Crystals that contain chromium: calculated maximum atomic spin moment and density of states near the Fermi level

Calculated values only: maximum atomic spin moment and density of states near the Fermi level of 10 crystals that contain chromium, obtained with SIESTA at the WC level. Before these calculations, all structures had been relaxed using PBE. Calculations of this kind do not show whether all of these crystals can be made. Some exist only on paper.

<table>
<tr><th>crystal</th><th>max. spin moment of an atom (μB)</th><th>DOS within 0.2 eV of the Fermi level (states/eV per atom)</th></tr>
<tr><td>CrSbN (P4/nmm)</td><td>0.118</td><td>0.59</td></tr>
<tr><td>ZrNbCrN3 (I4mm)</td><td>2.656</td><td>0.36</td></tr>
<tr><td>SrCrPbBiSe6 (F-43m)</td><td>2.603</td><td>0.77</td></tr>
<tr><td>CrHg2O4 (I4/mmm)</td><td>0.998</td><td>0.31</td></tr>
<tr><td>ZrHfCrN3 (I4mm)</td><td>2.822</td><td>0.31</td></tr>
<tr><td>TiCrO4 (Cmmm)</td><td>2.038</td><td>0.26</td></tr>
<tr><td>SrCrCdBiSe6 (F-43m)</td><td>2.515</td><td>0.89</td></tr>
<tr><td>CrGa4 (Immm)</td><td>3.526</td><td>0.48</td></tr>
<tr><td>CrO2 (P4_2/mnm)</td><td>2.039</td><td>0.22</td></tr>
<tr><td>SrCaCrBiSe6 (F-43m)</td><td>2.599</td><td>0.78</td></tr>
</table>

For these entries, maximum atomic spin moment and density of states near the Fermi level appear unrelated. Splitting the table, the 3 crystals that contain selenium give a mean density of states near the Fermi level of 0.81 states/eV per atom, and the remaining ones 0.36 states/eV per atom.